### Ionisation energy and band gap computed for films that contain fluorine

The table below lists the ionisation energy and band gap of 9 films that contain fluorine, calculated with PBE+D3(BJ) in VASP. These calculations were performed on structures relaxed earlier with PBE.

| crystal | crystal structure | film | ionisation energy (eV) | band gap (eV) |
|---|---|---|---|---|
| Sr2ClF3(11-20) | R3m | 8.3 Å | 6.402 | 4.99 |
| SrMgF4(010) | Cmc2_1 | 22.1 Å | 7.926 | 6.31 |
| BaCaF4(11-20) | R-3m | 8.4 Å | 6.449 | 5.51 |
| SrCa2F6(110) | Immm | 13.0 Å | 7.848 | 6.48 |
| KF(001) | rock salt | 13.6 Å | 5.969 | 5.17 |
| CaF2(010) | Pnma | 5.5 Å | 8.524 | 6.75 |
| SrZnPF(100) | – | 8 Å, Zn at the surface | 3.868 | 1.30 |
| Sr3Cl2F4(111) | – | 10 Å, Cl at the surface | 8.581 | 5.38 |
| SrF2(111) | – | 10 Å, F at the surface | 7.660 | 6.27 |

There is a tendency for the ionisation energy to increase along with the band gap: crystals with a larger band gap mostly have a higher ionisation energy. An exception is SrCa2F6(110): its band gap (6.48 eV) is larger than that of Sr3Cl2F4(111) (5.38 eV), yet its ionisation energy (7.848 eV) is lower than that of Sr3Cl2F4(111) (8.581 eV). The highest ionisation energy in the table is that of Sr3Cl2F4(111), at 8.581 eV, whereas SrZnPF(100), at 3.868 eV, has the lowest.